## Computed formation energy and density of states near the Fermi level across crystals that contain chromium

This table contains 11 crystals that contain chromium and their formation energy and density of states near the Fermi level, each calculated with PBEsol in CP2K.

| crystal | formation energy (eV/atom) | DOS within 0.2 eV of the Fermi level (states/eV per atom) |
|---|---|---|
| NbCr (R-3m) | 0.442 | 1.06 |
| CrNi4 (I4/m) | -0.016 | 1.23 |
| Cr2SeS (P3m1) | -0.213 | 0.56 |
| NbCr2AlTe6 (R3) | -0.223 | 0.51 |
| Cr3GaN (Pm-3m) | -0.364 | 0.96 |
| Cr4AlGaB4 (Cmmm) | -0.428 | 0.55 |
| ScCr2CuSe6 (R3) | -0.693 | 0.42 |
| HfTiCr2N2 (Pm) | -0.979 | 0.57 |
| TaCrN2 (Imm2) | -1.090 | 0.56 |
| Hf3Cr2N5 (R-3m) | -1.535 | 0.26 |
| HfTi2CrN4 (Cmmm) | -1.664 | 0.47 |

The highest density of states near the Fermi level in the table belongs to CrNi4, at 1.23 states/eV per atom. The lowest density of states near the Fermi level belongs to Hf3Cr2N5, at 0.26 states/eV per atom. Crystals with a higher formation energy tend to have a higher density of states near the Fermi level.

NbCr2AlTe6 and HfTiCr2N2 run against this tendency: NbCr2AlTe6 has the higher formation energy (-0.223 eV/atom against -0.979 eV/atom), yet its density of states near the Fermi level is lower (0.51 states/eV per atom against 0.57 states/eV per atom). Likewise, Cr2SeS has a higher formation energy than Cr3GaN (-0.213 eV/atom and -0.364 eV/atom, respectively), while the density of states near the Fermi level of Cr2SeS (0.56 states/eV per atom) is lower than that of Cr3GaN (0.96 states/eV per atom). Crystals that contain hafnium, 3 in number, average a density of states near the Fermi level of 0.43 states/eV per atom. The rest average 0.73 states/eV per atom.